# Formation energy, density and band gap in a set of crystals of space group I-42d

Here I report calculated formation energy, density and band gap for 6 crystals of space group I-42d. All values come from PBEsol calculations carried out in the unnamed code.

| crystal | formation energy (eV/atom) | density (g/cm³) | band gap (eV) |
|---|---|---|---|
| ZnSiSb2 | 0.054 | 5.171 | 0.521 |
| ZnSiAs2 | −0.172 | 4.745 | 1.032 |
| SnPb3 | 0.089 | 10.160 | 0.000 |
| SiSnP2 | 0.008 | 4.191 | 0.000 |
| ZnSiP2 | −0.321 | 3.449 | 1.161 |
| Sn3Pb | 0.017 | 8.318 | 0.000 |

As a rule, though not without exceptions, the crystals with a larger band gap are those whose formation energy is lower. An exception is found for ZnSiSb2 and SiSnP2: the band gap of ZnSiSb2 is larger (0.521 eV against 0.000 eV), yet its formation energy is higher (0.054 eV/atom against 0.008 eV/atom). I find a mean band gap of 0.905 eV for the 3 crystals that contain zinc, and of 0.000 eV for all others.